## Computed formation energy and band gap, crystals that contain barium

Calculated values of formation energy and band gap follow for 16 crystals that contain barium. Method: r2SCAN. Program: GPAW. Mean atomic mass is taken from the formula rather than calculated.

| crystal | structure | mean atomic mass (u) | formation energy (eV/atom) | band gap (eV) |
|---|---|---|---|---|
| Ba4ZrHf2TiO12 | P4/mmm | 62 | -3.5533 | 2.81 |
| BaSr2Ti3O9 | Cmmm | 40 | -3.4092 | 2.23 |
| Ba2SrTi3O9 | Cmmm | 43 | -3.3858 | 2.19 |
| BaSnF6 | P2/m | 46 | -2.9669 | 1.72 |
| BaTiAl2O6 | R32 | 34 | -2.8951 | 1.88 |
| BaTi3Pb2O9 | Cmmm | 56 | -2.7859 | 2.00 |
| Ba2NbPbO6 | P4/mmm | 67 | -2.6170 | 0.00 |
| Ba2ScBiO6 | P4/mmm | 62 | -2.6109 | 0.00 |
| Ba2LaVCu2O8 | P4/mmm | 51 | -2.4249 | 0.00 |
| BaNaHfBiO6 | P4/nmm | 64 | -2.4193 | 2.14 |
| BaRuO3 | P6_3/mmc | 57 | -1.9840 | 0.00 |
| Ba2NCl | R-3m | 81 | -1.5581 | 1.28 |
| Ba3Cu4PbTe8 | I4mm | 118 | -0.8563 | 0.00 |
| BaZrNi2Sb2 | R3m | 98 | -0.7412 | 0.00 |
| BaGaAu4 | P6/mmm | 166 | -0.3933 | 0.00 |
| BaMg2Pb | P4/mmm | 98 | -0.1076 | 0.00 |

On the whole, the formation energy is higher where the mean atomic mass is higher. Ba4ZrHf2TiO12 and BaTiAl2O6 are an exception. The mean atomic mass of Ba4ZrHf2TiO12, 62 u, exceeds that of BaTiAl2O6, 34 u, yet the formation energy of Ba4ZrHf2TiO12 is lower: -3.5533 eV/atom against -2.8951 eV/atom. The formation energy ranges from -3.5533 eV/atom for Ba4ZrHf2TiO12 to -0.1076 eV/atom for BaMg2Pb. Some of these crystals exist only on paper. Calculations of this sort do not show whether they can all be made.